## Computed outward shift of the neighbours and maximum shift of a host atom of some boron vacancies

The table collects calculated outward shift of the neighbours and maximum shift of a host atom for 12 boron vacancies. The method was MACE-MPA-0, and the program MACE.

```
crystal  crystal structure                                                                 defect  mean outward shift of neighbours (Å)  max. shift of a host atom (Å)
Fe2B                I4/mcm                                            B vacancy, cell of 23 atoms                                   0.0                          0.037
InBO3                 R-3c                                            B vacancy, cell of 39 atoms                                   0.0                          0.048
Re3WB8                Imm2                              B vacancy (site 4 of 4), cell of 23 atoms                                   0.0                          0.051
FeNiB2              Pmn2_1               B vacancy (next to 2 B, 3 Fe and 4 Ni), cell of 31 atoms                                   0.0                          0.065
RhB              NiAs type                                            B vacancy, cell of 31 atoms                                   0.0                          0.086
BN                wurtzite                                            B vacancy, cell of 35 atoms                                   0.1                          0.126
LiBC              P6_3/mmc                                            B vacancy, cell of 53 atoms                                   0.2                          0.214
GaBP2                  R3m  B vacancy, +1.6% biaxial strain in the (0001) plane, cell of 27 atoms                                   0.1                          0.313
Mg3BN3              P4/mmm                                            B vacancy, cell of 55 atoms                                   0.4                          0.360
AlBN2                 P3m1    B vacancy, −1% biaxial strain in the (0001) plane, cell of 35 atoms                                   0.3                          0.387
Al2RuB6               R-3m                                            B vacancy, cell of 35 atoms                                   0.1                          0.670
Al5BN6                  R3                                            B vacancy, cell of 47 atoms                                   0.4                          0.698
```

- There is a tendency for maximum shift of a host atom and outward shift of the neighbours to go together: a larger maximum shift of a host atom generally comes with a larger outward shift of the neighbours.
- Compare the B vacancy in Al2RuB6 with the B vacancy in LiBC. The maximum shift of a host atom of the B vacancy in Al2RuB6 is 0.670 Å, that of the B vacancy in LiBC 0.214 Å, and yet the outward shift of the neighbours of the B vacancy in Al2RuB6 (0.1 Å) is smaller than that of the B vacancy in LiBC (0.2 Å).
- Among the crystals listed, 3 contain aluminium. Their maximum shift of a host atom averages 0.585 Å, compared with 0.144 Å for the others.
- Of all the crystals listed, the B vacancy in Al5BN6 has the largest maximum shift of a host atom (0.698 Å) and the B vacancy in Fe2B the smallest (0.037 Å).